Calculations with SevenNet 0.13.0 at the SevenNet-l3i5 level supply the lattice parameter a, Poisson's ratio, formation energy and Young's modulus of the 13 crystals with the cubic perovskite structure assembled in the table.

| crystal | a (Å) | Poisson's ratio | formation energy (eV/atom) | Young's modulus (GPa) |
|---|---|---|---|---|
| LaFeSe3 | 4.7961 | 0.37 | -0.8715 | 54.34 |
| KHgCl3 | 5.3407 | 0.35 | -1.1365 | 25.01 |
| LaAlSe3 | 4.9316 | 0.29 | -1.1615 | 98.49 |
| KPbBr3 | 5.9680 | 0.34 | -1.2930 | 18.77 |
| AlGaO3 | 3.6642 | 0.39 | -1.5519 | 126.35 |
| AlInO3 | 3.7165 | 0.31 | -1.8494 | 224.01 |
| HfGeO3 | 4.0888 | 0.33 | -2.1263 | 177.73 |
| BaSnO3 | 4.1875 | 0.23 | -2.1840 | 222.51 |
| KPbF3 | 4.8422 | 0.33 | -2.5059 | 43.18 |
| HfPbO3 | 4.1557 | 0.29 | -2.5471 | 211.58 |
| LiMgF3 | 3.9086 | 0.25 | -3.1362 | 96.77 |
| SrTiO3 | 3.9438 | 0.25 | -3.1439 | 249.12 |
| SrHfO3 | 4.1406 | 0.25 | -3.3665 | 242.78 |

The Poisson's ratio spans the range from 0.23 for BaSnO3 to 0.39 for AlGaO3. In most of these crystals a higher formation energy is matched by a higher Poisson's ratio, although this holds as a tendency rather than a rule. A counterexample is provided by LaAlSe3, whose formation energy is higher than that of HfGeO3 (-1.1615 eV/atom against -2.1263 eV/atom) while its Poisson's ratio is lower (0.29 against 0.33). A similar exception appears for KHgCl3 and AlGaO3. Here KHgCl3 shows the higher formation energy (-1.1365 eV/atom versus -1.5519 eV/atom), and yet the Poisson's ratio of KHgCl3, 0.35, is lower than the 0.39 obtained for AlGaO3.